The band gap, ionisation energy and electron affinity tabulated here were calculated for 18 films that contain cadmium. The calculations used LAK and were run in VASP 6.6.1. Each structure had already been relaxed with r2SCAN, and these calculations were performed on the resulting geometries.

| crystal | crystal structure | film | band gap (eV) | ionisation energy (eV) | electron affinity (eV) |
|---|---|---|---|---|---|
| BaCd2P2(10-11) | P-3m1 | 6.9 Å | 1.668 | 3.8 | 2.1 |
| CdSb(010) | Pbca | 12.4 Å | 0.817 | 4.6 | 3.8 |
| CaCd2P2(11-20) | P-3m1 | 8.5 Å | 1.236 | 4.6 | 3.4 |
| Cd2Pb3Se5(010) | C2/m | 12.0 Å | 1.509 | 4.8 | 3.3 |
| Cd4PbS5(010) | C2/m | 7.8 Å | 1.296 | 5.3 | 4.0 |
| MgCdSe2(11-20) | R-3m | 7.9 Å | 1.124 | 5.4 | 4.2 |
| HgCdTe2(11-20) | P3m1 | 6.9 Å | 1.660 | 5.4 | 3.8 |
| MgCdS2(11-20) | R-3m | 15.2 Å | 1.477 | 5.4 | 4.0 |
| Cd3Te2Se(010) | Imm2 | 20.2 Å | 1.483 | 5.6 | 4.1 |
| Cd2TeS(11-20) | R3m | 8.7 Å | 1.903 | 5.8 | 3.9 |
| MgCd2Te2Se(010) | Cm | 6.7 Å | 2.316 | 5.8 | 3.5 |
| BeCd4Te3Se2(010) | Cm | 4.3 Å | 2.512 | 5.8 | 3.3 |
| Cd2TeSe(11-20) | P3m1 | 8.9 Å | 2.005 | 5.8 | 3.8 |
| CdHgSeS(11-20) | P3m1 | 8.5 Å | 1.675 | 6.0 | 4.4 |
| Cd2SeS(100) | Pmn2_1 | 8.4 Å | 2.120 | 6.2 | 4.1 |
| Be4CdSe2S3(11-20) | R3m | 7.2 Å | 3.237 | 6.4 | 3.1 |
| CdS(11-20) | wurtzite | 4.1 Å | 2.808 | 6.5 | 3.7 |
| CdSeO4(100) | Pmn2_1 | 13.1 Å | 2.858 | 8.3 | 5.4 |

Taken as a whole, the table suggests that a larger band gap usually accompanies a higher ionisation energy. MgCdSe2(11-20) and BaCd2P2(10-11) illustrate an exception: the ionisation energy of MgCdSe2(11-20) (5.4 eV) is higher than that of BaCd2P2(10-11) (3.8 eV), but the band gap of MgCdSe2(11-20) (1.124 eV) is smaller than that of BaCd2P2(10-11) (1.668 eV). At 3.237 eV, the band gap of Be4CdSe2S3(11-20) exceeds that of every other entry, and at 0.817 eV, the band gap of CdSb(010) is below all the rest.